The table below lists the mean nearest-neighbour distance and band gap of 7 films that contain rubidium, calculated with PBE in the unnamed plane-wave code.

<table>
<tr><th>crystal</th><th>crystal structure</th><th>film</th><th>mean nearest-neighbour distance (Å)</th><th>band gap (eV)</th></tr>
<tr><td>Rb2NiTe2(010)</td><td>Immm</td><td>12.3 Å</td><td>2.9697</td><td>0.000</td></tr>
<tr><td>Rb3As(0001)</td><td>P6_3/mmc</td><td>16.3 Å</td><td>3.6067</td><td>0.000</td></tr>
<tr><td>CsRb4Ca2As3(100)</td><td>I4/mmm</td><td>10.9 Å</td><td>3.3232</td><td>0.000</td></tr>
<tr><td>RbBiO2(001)</td><td>C2/c</td><td>5.0 Å</td><td>2.2433</td><td>2.390</td></tr>
<tr><td>RbScO2(11-20)</td><td>P6_3/mmc</td><td>6.6 Å</td><td>2.1952</td><td>2.305</td></tr>
<tr><td>RbAu(110)</td><td>CsCl type</td><td>17.8 Å</td><td>3.5904</td><td>0.744</td></tr>
<tr><td>Rb2SnO2(100)</td><td>P2_12_12_1</td><td>8.8 Å</td><td>2.3448</td><td>1.749</td></tr>
</table>

An inverse relation between band gap and mean nearest-neighbour distance is apparent. Crystals whose band gap is larger generally have a smaller mean nearest-neighbour distance, though not in every case. An exception is RbAu(110). Its band gap (0.744 eV) is larger than that of Rb2NiTe2(010) (0.000 eV), yet its mean nearest-neighbour distance, 3.5904 Å, is larger than the 2.9697 Å of Rb2NiTe2(010). The mean band gap is 2.148 eV for the 3 entries that contain oxygen and 0.186 eV for all other entries.